Here are band gap, mean nearest-neighbour distance and formation energy for 8 crystals of space group Imm2 that contain tin. The calculations used optB88-vdW and were carried out in SIESTA. The column of mean atomic mass comes from the chemical formula alone.

```json
[
  {"crystal": "Sn2Pb4P2O13", "band gap (eV)": 0.73, "mean atomic mass (u)": 63.6, "mean nearest-neighbour distance (Å)": 1.9551, "formation energy (eV/atom)": -1.591},
  {"crystal": "Ge3Sn3N8", "band gap (eV)": 0.00, "mean atomic mass (u)": 49.0, "mean nearest-neighbour distance (Å)": 2.0456, "formation energy (eV/atom)": 0.019},
  {"crystal": "Ta2Sn2Pb4O13", "band gap (eV)": 1.43, "mean atomic mass (u)": 77.9, "mean nearest-neighbour distance (Å)": 2.0971, "formation energy (eV/atom)": -2.135},
  {"crystal": "Sn2Pb4Sb2O13", "band gap (eV)": 1.24, "mean atomic mass (u)": 72.3, "mean nearest-neighbour distance (Å)": 2.1291, "formation energy (eV/atom)": -1.521},
  {"crystal": "Sn2Pb4Bi2O13", "band gap (eV)": 0.70, "mean atomic mass (u)": 80.6, "mean nearest-neighbour distance (Å)": 2.1917, "formation energy (eV/atom)": -1.334},
  {"crystal": "TiSnAs2S2", "band gap (eV)": 0.00, "mean atomic mass (u)": 63.4, "mean nearest-neighbour distance (Å)": 2.5567, "formation energy (eV/atom)": -0.571},
  {"crystal": "TiSnAs2Se2", "band gap (eV)": 0.00, "mean atomic mass (u)": 79.1, "mean nearest-neighbour distance (Å)": 2.6371, "formation energy (eV/atom)": -0.412},
  {"crystal": "Ag3Sn", "band gap (eV)": 0.00, "mean atomic mass (u)": 110.6, "mean nearest-neighbour distance (Å)": 2.9585, "formation energy (eV/atom)": 0.050}
]
```

The formation energies mostly run against the band gaps. A crystal with a larger band gap usually has a lower formation energy. Sn2Pb4Sb2O13 and Sn2Pb4P2O13 are one exception to this. The band gap of Sn2Pb4Sb2O13 is larger (1.24 eV against 0.73 eV). Its formation energy is higher (-1.521 eV/atom against -1.591 eV/atom). The mean band gap is 1.02 eV for the 4 crystals that contain lead. For the remaining crystals it is 0.00 eV.